The table below lists the maximum zone-centre phonon frequency without LO shift and elastic constant C11 of 8 crystals that contain zinc, as calculated with MACE-MPA-0 in MACE 0.3.16. The mean atomic mass is not a calculated result. It follows directly from the chemical formula.

| crystal | structure | max. phonon at Γ, no LO shift (cm⁻¹) | mean atomic mass (u) | C11 (GPa) |
|---|---|---|---|---|
| Li2ZnSi3 | P3m1 | 328.2 | 27 | 104.77 |
| ZnSi2GeN4 | I-4 | 872.1 | 31 | 262.67 |
| Zn6CuO7 | R3m | 520.3 | 41 | 193.10 |
| Zn3SiS | P3m1 | 258.6 | 51 | 104.68 |
| ZrZn4Sb2As2 | P4/mmm | 202.8 | 83 | 78.93 |
| ZnAlAu | half-Heusler | 218.0 | 96 | 98.96 |
| Zn3Pt | P-6m2 | 178.3 | 98 | 129.06 |
| ZnHgSe2 | P3m1 | 187.4 | 106 | 65.51 |

Among all entries, ZnSi2GeN4 shows the highest maximum zone-centre phonon frequency without LO shift and Zn3Pt the lowest maximum zone-centre phonon frequency without LO shift, with values of 872.1 cm⁻¹ and 178.3 cm⁻¹ respectively. In general, a higher maximum zone-centre phonon frequency without LO shift goes along with a lower mean atomic mass in these crystals, with some exceptions. A counterexample appears with ZnSi2GeN4 and Li2ZnSi3: with 872.1 cm⁻¹ against 328.2 cm⁻¹, ZnSi2GeN4 has the higher maximum zone-centre phonon frequency without LO shift, and still its mean atomic mass is higher, at 31 u compared with 27 u. The 3 crystals that contain silicon have a mean maximum zone-centre phonon frequency without LO shift of 486.3 cm⁻¹, while the remaining crystals average 261.4 cm⁻¹.